# Calculated minimum direct gap, mean nearest-neighbour distance and surface energy of films that contain beryllium

Calculated values of minimum direct gap, mean nearest-neighbour distance and surface energy for 9 films that contain beryllium follow. Method: PBEsol. Program: Quantum ESPRESSO.

```
crystal            crystal structure   film  minimum direct gap (eV)  mean nearest-neighbour distance (Å)  surface energy (J/m²)
BeCdSeS(11-20)                   R3m  3.9 Å                      2.8                               2.1558                   0.32
Be2Cd3TeS4(100)                I-4m2  7.7 Å                      0.6                               2.2737                   0.32
BeO(10-10)                  wurtzite  9.3 Å                      5.8                               1.5865                   1.52
Zn2BeS3(11-20)                  P3m1  7.3 Å                      3.0                               2.1587                   0.50
ZnBeO2(110)                    I-42d  4.5 Å                      2.9                               1.6408                   1.27
Zn3BeSeS3(11-20)                 R3m  7.5 Å                      2.6                               2.2052                   0.41
ZnBe3Se2S2(11-20)                R3m  3.6 Å                      3.8                               2.0845                   0.36
ZnBeHgTe3(010)                    Cm  8.5 Å                      1.6                               2.4980                   0.28
BeTe(110)                zinc blende  6.0 Å                      1.7                               2.3820                   0.55
```

Minimum direct gap and mean nearest-neighbour distance tend to run opposite ways: a larger minimum direct gap mostly means a smaller mean nearest-neighbour distance. Zn2BeS3(11-20) and BeCdSeS(11-20) run against the tendency. Zn2BeS3(11-20) has the larger minimum direct gap, 3.0 eV against 2.8 eV, yet the larger mean nearest-neighbour distance, 2.1587 Å against 2.1558 Å.